## Table of minimum direct gap, refractive index, density and volume per atom for crystals of space group P6_3/mmc

For 13 crystals of space group P6_3/mmc, the minimum direct gap, refractive index, density and volume per atom were calculated with PBE in Quantum ESPRESSO. The results are listed in the table below.

| crystal | minimum direct gap (eV) | long-wavelength refractive index | density (g/cm³) | volume per atom (Å³) |
|---|---|---|---|---|
| LiBeBi | 1.31 | 4.21 | 5.90 | 21.1 |
| LiBeSb | 1.46 | 3.83 | 3.91 | 19.5 |
| LiNbS2 | 1.56 | 3.47 | 4.28 | 15.9 |
| LiNbO2 | 1.63 | 2.93 | 5.63 | 9.7 |
| Li3P | 2.12 | 2.62 | 1.47 | 14.6 |
| YAuO2 | 2.77 | 2.33 | 7.83 | 16.9 |
| CaS | 3.10 | 2.00 | 2.12 | 28.3 |
| AlInO3 | 2.51 | 1.99 | 5.62 | 11.2 |
| LiAgF2 | 2.02 | 1.84 | 5.51 | 11.5 |
| CsCdBr3 | 2.92 | 1.81 | 4.32 | 37.3 |
| CsCaBr3 | 4.20 | 1.68 | 3.44 | 39.9 |
| CsMgCl3 | 5.10 | 1.62 | 2.90 | 30.2 |
| RbF | 4.87 | 1.36 | 3.05 | 28.5 |

The refractive index is highest for LiBeBi (4.21) and lowest for RbF (1.36). There is a general tendency for the minimum direct gap to be smaller where the refractive index is higher. Compare YAuO2 (refractive index 2.33, minimum direct gap 2.77 eV) with LiAgF2 (refractive index 1.84, minimum direct gap 2.02 eV). The refractive index is higher for YAuO2, but the minimum direct gap is larger, contrary to the tendency.